## Computed gap between filled and empty levels, maximum shift of a host atom and outward shift of the neighbours for a set of point defects in crystals that contain tin

For 11 point defects in crystals that contain tin we collect here the gap between filled and empty levels, maximum shift of a host atom and outward shift of the neighbours, obtained from calculations with PBE in VASP.

| crystal | crystal structure | defect | gap between filled and empty levels (eV) | max. shift of a host atom (Å) | mean outward shift of neighbours (Å) |
|---|---|---|---|---|---|
| Si4Ge3Sn3 | R3m | Ge vacancy (next to 1 Ge and 3 Sn), cell of 29 atoms | 0.000 | 0.54 | −0.42 |
| Si4Ge3Sn | R3m | Si vacancy (site 3 of 4), cell of 31 atoms | 0.000 | 0.33 | −0.29 |
| Si2Sn | P3m1 | Si vacancy (next to 1 Si and 3 Sn), cell of 23 atoms | 0.000 | 0.24 | −0.22 |
| Sn3PbTe4 | Pm-3m | Sn-on-Te antisite (next to 2 Pb and 4 Sn), cell of 32 atoms | 0.000 | 0.08 | −0.07 |
| SiSn3O8 | R-3 | O vacancy (next to 3 Sn), cell of 23 atoms | 1.085 | 0.24 | −0.07 |
| SnPbSe2 | P4/nmm | Sn-on-Pb antisite, cell of 32 atoms | 0.106 | 0.11 | −0.04 |
| ZnSnO3 | R32 | O vacancy (site 2 of 2), cell of 39 atoms | 1.447 | 0.25 | 0.02 |
| Si3Ge3Sn2 | Pm | Ge-on-Si antisite (next to 1 Ge and 3 Sn), cell of 32 atoms | 0.000 | 0.04 | 0.04 |
| Si4GeSnN8 | Pm | Ge-on-Si antisite (site 2 of 4), cell of 28 atoms | 2.541 | 0.09 | 0.08 |
| GeSnO4 | Cmmm | Ge vacancy, cell of 23 atoms | 0.000 | 0.26 | 0.16 |
| LiSn2SbO6 | R3 | Li-on-Sn antisite (site 1 of 2), cell of 30 atoms | 0.000 | 0.84 | 0.20 |

The outward shift of the neighbours is largest for the Li-on-Sn antisite in LiSn2SbO6 (0.20 Å) and smallest for the Ge vacancy in Si4Ge3Sn3 (−0.42 Å). In this table, the outward shift of the neighbours and the gap between filled and empty levels show no clear relation to each other.